Computed elastic constant C44, elastic constant C12, elastic constant C11 and mean nearest-neighbour distance for crystals that contain lithium

For each of 7 crystals that contain lithium, the table gives the elastic constant C44, elastic constant C12, elastic constant C11 and mean nearest-neighbour distance, computed with WC using the SIESTA code.

| crystal | C44 (GPa) | C12 (GPa) | C11 (GPa) | mean nearest-neighbour distance (Å) |
|---|---|---|---|---|
| Li2Pt (P6/mmm) | 19.35 | 37.7 | 108 | 2.4927 |
| Li2NbF6 (P-31m) | 46.13 | 30.5 | 92 | 1.9973 |
| Li2ZrF6 (P-31m) | 50.60 | 28.8 | 101 | 2.0246 |
| BaLi2O2 (I4_1/amd) | 28.49 | 23.6 | 108 | 1.9923 |
| Li3P (P6_3/mmc) | 25.21 | 23.0 | 102 | 2.4917 |
| Li3As (P6_3/mmc) | 23.99 | 19.7 | 98 | 2.5561 |
| Li3Sb (P6_3/mmc) | 17.31 | 15.7 | 78 | 2.7051 |

No crystal in the table has a mean nearest-neighbour distance above that of Li3Sb, which comes to 2.7051 Å, and none falls below that of BaLi2O2, at 1.9923 Å. Where the mean nearest-neighbour distance is larger, the elastic constant C44 is usually lower. The trend is not without exceptions. The mean nearest-neighbour distance of Li2ZrF6 is larger than that of BaLi2O2, 2.0246 Å compared with 1.9923 Å, but the elastic constant C44 of Li2ZrF6 is higher: 50.60 GPa against 28.49 GPa. Where only one element changes, going down a group of the periodic table, the mean nearest-neighbour distance climbs each time (Li3P 2.4917 Å, Li3As 2.5561 Å, Li3Sb 2.7051 Å). Li2NbF6 (1.9973 Å) and BaLi2O2 (1.9923 Å) are a near match in mean nearest-neighbour distance. In elastic constant C44, however, they stand well apart, at 46.13 GPa and 28.49 GPa.